Listed here are 15 crystals of space group P4/mmm with their maximum atomic spin moment, Fermi velocity and density of states near the Fermi level. The values were calculated with WC, using FLEUR. All structures used here had first been relaxed with PBEsol. Mean atomic masses are derived from the formulae, not from the calculations.

<table>
<tr><th>crystal</th><th>mean atomic mass (u)</th><th>max. spin moment of an atom (μB)</th><th>mean Fermi velocity (×10⁵ m/s)</th><th>DOS within 0.2 eV of the Fermi level (states/eV per atom)</th></tr>
<tr><td>Eu2TeS</td><td>116</td><td>6.75</td><td>0.62</td><td>1.8</td></tr>
<tr><td>FeCo2Pt</td><td>92</td><td>2.74</td><td>3.20</td><td>1.0</td></tr>
<tr><td>LaMnZn2</td><td>81</td><td>3.43</td><td>3.72</td><td>0.8</td></tr>
<tr><td>MnPd</td><td>81</td><td>3.92</td><td>5.69</td><td>0.4</td></tr>
<tr><td>Mn2GaRh</td><td>71</td><td>3.26</td><td>2.96</td><td>0.7</td></tr>
<tr><td>FeCo2Pd</td><td>70</td><td>2.78</td><td>3.46</td><td>0.9</td></tr>
<tr><td>NbZn2Fe</td><td>70</td><td>2.43</td><td>4.15</td><td>0.5</td></tr>
<tr><td>Ga2FeCo</td><td>64</td><td>0.44</td><td>2.70</td><td>0.7</td></tr>
<tr><td>NiCu</td><td>61</td><td>0.58</td><td>2.92</td><td>0.9</td></tr>
<tr><td>Zn2CrFe</td><td>60</td><td>2.78</td><td>2.38</td><td>0.8</td></tr>
<tr><td>CoNi3</td><td>59</td><td>1.78</td><td>1.89</td><td>1.5</td></tr>
<tr><td>FeNi</td><td>57</td><td>2.52</td><td>4.54</td><td>0.6</td></tr>
<tr><td>MnFe3</td><td>56</td><td>2.28</td><td>2.50</td><td>1.0</td></tr>
<tr><td>CrFe3</td><td>55</td><td>2.43</td><td>2.21</td><td>1.0</td></tr>
<tr><td>ZrCrCN</td><td>42</td><td>2.30</td><td>3.40</td><td>0.6</td></tr>
</table>

Crystals with a larger maximum atomic spin moment tend to have a higher mean atomic mass as well, although the relation is not strict. One exception is CrFe3: its maximum atomic spin moment of 2.43 μB is larger than the 0.44 μB of Ga2FeCo, but its mean atomic mass, 55 u, is lower than that of Ga2FeCo, 64 u. A mean maximum atomic spin moment of 1.63 μB is found for the 3 crystals that contain nickel, and one of 2.96 μB for the remainder. Although the maximum atomic spin moment of FeCo2Pt (2.74 μB) is close to that of Zn2CrFe (2.78 μB), the mean atomic mass is 92 u for the one and 60 u for the other. In this table the largest maximum atomic spin moment belongs to Eu2TeS (6.75 μB) and the smallest to Ga2FeCo (0.44 μB).